### Crystals of space group P6_3/mmc that contain selenium: lattice parameter c and volume per atom

Calculations with r2SCAN+rVV10 in the unnamed plane-wave code were carried out for 7 crystals of space group P6_3/mmc that contain selenium, and the resulting lattice parameter c and volume per atom are tabulated below. The mean atomic mass is not a calculated result but follows from the formula.

| crystal | c (Å) | mean atomic mass (u) | volume per atom (Å³) |
|---|---|---|---|
| InSe | 16.928 | 97 | 29.57 |
| WSe2 | 13.150 | 114 | 20.67 |
| HfSe2 | 13.113 | 112 | 25.31 |
| NiSe2 | 10.857 | 72 | 19.00 |
| VSe2 | 12.858 | 70 | 20.62 |
| MoSe2 | 13.096 | 85 | 20.65 |
| TaSe2 | 13.030 | 113 | 22.39 |

The volume per atom mostly increases along with the lattice parameter c. An exception is WSe2: its lattice parameter c is larger than that of HfSe2 (13.150 Å against 13.113 Å), yet its volume per atom is smaller (20.67 Å³ against 25.31 Å³). A similar lattice parameter c does not imply a similar volume per atom: WSe2 and HfSe2 have 13.150 Å and 13.113 Å but 20.67 Å³ and 25.31 Å³. A lattice parameter c of 16.928 Å is calculated for InSe, the largest value in the table. The smallest, 10.857 Å, belongs to NiSe2.